Below are electron affinity, band gap and ionisation energy of 11 films with (11-20) faces that contain oxygen, calculated with PBE0@PBE using GPAW 26.7.0. The calculations start from structures already relaxed with PBEsol.

```
crystal	crystal structure	film	electron affinity (eV)	band gap (eV)	ionisation energy (eV)
MgZnO2(11-20)	R-3m	7.5 Å	3.153	3.344	6.5
Al2O3(11-20)	R-3c	7.2 Å	2.915	5.752	8.7
TaAgO3(11-20)	R-3c	5.5 Å	2.599	4.534	7.1
MgGeO3(11-20)	R-3	9.9 Å	3.551	5.132	8.7
K2SeBr2O5(11-20)	–	12 Å, Se at the surface	2.770	4.180	6.9
Li2Ga2S3O(11-20)	–	8 Å, O at the surface	2.787	4.160	6.9
NaNbO3(11-20)	R3c	5.5 Å	1.477	5.876	7.4
Al3GaO6(11-20)	R-3	9.7 Å	3.421	5.688	9.1
KBrO3(11-20)	–	12 Å, O at the surface	1.638	6.299	7.9
BeO(11-20)	wurtzite	5.4 Å	0.840	8.233	9.1
CdSnO3(11-20)	R-3	8.2 Å	5.199	3.296	8.5
```

Of all entries, CdSnO3(11-20) has the largest electron affinity (5.199 eV) and BeO(11-20) the smallest (0.840 eV). On the whole, band gap runs against electron affinity: where the electron affinity is larger, the band gap tends to be smaller. The trend does not hold for Al2O3(11-20) and TaAgO3(11-20). Although the electron affinity of Al2O3(11-20) is larger (2.915 eV versus 2.599 eV), its band gap is larger (5.752 eV versus 4.534 eV). The tendency also fails for MgGeO3(11-20) and Li2Ga2S3O(11-20). Although MgGeO3(11-20) has the larger electron affinity of the two (3.551 eV versus 2.787 eV), its band gap is larger: 5.132 eV against 4.160 eV.